For this numerical experiment the volume per atom, density and band gap of 7 crystals of space group C222_1 were calculated with PBEsol, using CP2K, and the results are collected in the following table.

| crystal | volume per atom (Å³) | density (g/cm³) | band gap (eV) |
|---|---|---|---|
| AlPO4 | 14.811 | 2.28 | 5.506 |
| SiGeO4 | 14.203 | 3.21 | 4.021 |
| Si3GeC2 | 13.438 | 3.73 | 0.162 |
| SnSiO4 | 15.333 | 3.80 | 2.710 |
| AlGaIn3P5 | 23.560 | 4.20 | 0.996 |
| LaGaSb2 | 27.604 | 6.80 | 0.000 |
| GePb3C2 | 22.884 | 8.69 | 0.000 |

On the whole, the band gap is smaller where the density is higher, even if not every pair of crystals follows this pattern. Not all crystals follow the trend, as SnSiO4 and Si3GeC2 show. The density is higher for SnSiO4 (3.80 g/cm³ versus 3.73 g/cm³), but the band gap of SnSiO4, 2.710 eV, is larger than that of Si3GeC2, 0.162 eV.